Results for crystals with the rutile structure: density, minimum direct gap and lattice parameter c

For this table we calculated the density, minimum direct gap and lattice parameter c of 8 crystals with the rutile structure, using r2SCAN+D3(BJ) as implemented in the unnamed plane-wave code.

| crystal | density (g/cm³) | minimum direct gap (eV) | c (Å) |
|---|---|---|---|
| MgF2 | 3.213 | 8.14 | 3.037 |
| CO2 | 1.743 | 7.74 | 4.617 |
| SiO2 | 4.301 | 6.64 | 2.665 |
| CS2 | 1.565 | 3.17 | 5.809 |
| GeO2 | 6.267 | 2.60 | 2.867 |
| Se2C | 3.059 | 2.50 | 5.839 |
| TiO2 | 4.283 | 2.23 | 2.949 |
| SnO2 | 6.949 | 1.84 | 3.196 |

Looking at density and lattice parameter c side by side, most crystals with a higher density show a smaller lattice parameter c. The trend does not hold for SnO2 and SiO2. SnO2 has a higher density than SiO2 (6.949 g/cm³ and 4.301 g/cm³). Its lattice parameter c of 3.196 Å is still larger than the 2.665 Å of SiO2. If you split the table, the 3 crystals that contain carbon come to a mean lattice parameter c of 5.422 Å, compared with 2.943 Å for the rest.